# Crystals that contain germanium: elastic constant C11, bulk modulus and density

Here are 12 crystals that contain germanium. The elastic constant C11, bulk modulus and density in each row come from PBEsol calculations run in the unnamed plane-wave code.

| crystal | structure | C11 (GPa) | bulk modulus (GPa) | density (g/cm³) |
|---|---|---|---|---|
| MnCoRhGe | F-43m | 285.57 | 219.17 | 9.616 |
| TaIrGe | half-Heusler | 294.66 | 215.97 | 13.975 |
| WMoSi2Ge2 | P4mm | 386.18 | 204.76 | 9.460 |
| ZnGeN2 | R3m | 289.75 | 163.13 | 5.992 |
| Hf4PdPt3Ge4 | P-43m | 218.57 | 159.77 | 12.412 |
| InNi4Ge3 | Im-3m | 174.15 | 146.17 | 8.932 |
| Hf2SiGeS2 | P-4m2 | 257.21 | 142.00 | 8.738 |
| Si3GeSnC3 | R3m | 234.06 | 139.35 | 4.677 |
| Ge7C | P3m1 | 138.82 | 77.85 | 5.388 |
| Ge7Sn | P3m1 | 116.22 | 62.34 | 5.369 |
| Hg2GeSnAs4 | I-4 | 81.27 | 58.05 | 6.962 |
| SrGeF6 | Fm-3m | 140.41 | 53.88 | 3.070 |

The elastic constant C11 ranges from 81.27 GPa for Hg2GeSnAs4 up to 386.18 GPa for WMoSi2Ge2. Crystals with a higher elastic constant C11 mostly have a higher bulk modulus too.

WMoSi2Ge2 and MnCoRhGe go against this. WMoSi2Ge2 has the higher elastic constant C11, 386.18 GPa to 285.57 GPa, while its bulk modulus of 204.76 GPa is lower than the 219.17 GPa of MnCoRhGe. Another pair that does not fit is Hf2SiGeS2 and Hf4PdPt3Ge4. With 257.21 GPa against 218.57 GPa, Hf2SiGeS2 has the higher elastic constant C11. Its bulk modulus, however, is lower: 142.00 GPa for Hf2SiGeS2 against 159.77 GPa for Hf4PdPt3Ge4. Mean elastic constant C11: 292.48 GPa for the 3 crystals that contain silicon, 193.27 GPa for all others.